# Calculated work function and surface energy for a set of films that contain palladium

The work function and surface energy shown below for 18 films that contain palladium were calculated with PBE, with every run done in SIESTA.

\begin{tabular}{lrrrr}
\hline
crystal & crystal structure & film & work function (eV) & surface energy (J/m²) \\
\hline
AlPd(110) & CsCl type & 8.6 Å & 4.59 & 1.257 \\
PdPtGe2(100) & Pmn2\_1 & 3.7 Å & 4.82 & 0.873 \\
Pd3Sn(111) & Cu3Au type & 4.7 Å & 4.77 & 1.196 \\
PdTe2(001) & Pa-3 & 16.7 Å & 4.70 & 0.285 \\
NiPd(11-20) & R-3m & 6.7 Å & 4.26 & 1.891 \\
Cu2AuPdSn2(100) & I4mm & 8.0 Å & 4.33 & 1.024 \\
GaPd2(010) & Pnma & 6.2 Å & 4.52 & 1.395 \\
PdSb(10-10) & NiAs type & 7.2 Å & 4.56 & 0.801 \\
NiPdBi2(10-10) & P-3m1 & 7.4 Å & 4.16 & 0.744 \\
Al2Pd3(110) & I4/mmm & 6.5 Å & 4.59 & 1.397 \\
Co2Pd(10-10) & CdI2 type & 9.1 Å & 4.39 & 2.135 \\
Ti2ZnPd(110) & P4mm & 4.5 Å & 3.57 & 1.750 \\
Ni4Pd(10-11) & R-3m & 8.9 Å & 4.57 & 2.114 \\
Fe3Pd(111) & Cu3Au type & 8.6 Å & 4.48 & 2.005 \\
PdPb2(101) & I4/mcm & 4.5 Å & 3.85 & 0.561 \\
PdBi2(001) & C2/m & 16.8 Å & 3.98 & 0.482 \\
Pd2SiGe(110) & P4/mmm & 6.5 Å & 4.53 & 0.732 \\
PdSe2(001) & Pa-3 & 6.3 Å & 5.06 & 0.269 \\
\hline
\end{tabular}

The surface energy and the work function appear to vary independently here. The work function ranges from 3.57 eV for Ti2ZnPd(110) to 5.06 eV for PdSe2(001).